# Formation energy and lattice parameter a of crystals of space group R3 that contain platinum

For 7 crystals of space group R3 that contain platinum, the formation energy and lattice parameter a were calculated with LDA. The calculations were run in VASP, and the results are collected in the table below.

| crystal | formation energy (eV/atom) | a (Å) |
|---|---|---|
| Ni3PtGe4 | -0.227 | 7.0525 |
| Ni3PtSi4 | -0.448 | 6.4670 |
| Al4NiPt3 | -0.976 | 6.7683 |
| Co3PtSi4 | -0.640 | 6.3174 |
| Al4Pt3Rh | -1.038 | 6.8219 |
| Al4Ni3Pt | -0.777 | 6.5323 |
| Al4CuPt3 | -0.882 | 6.8055 |

The lattice parameter a does not follow the formation energy in any evident way.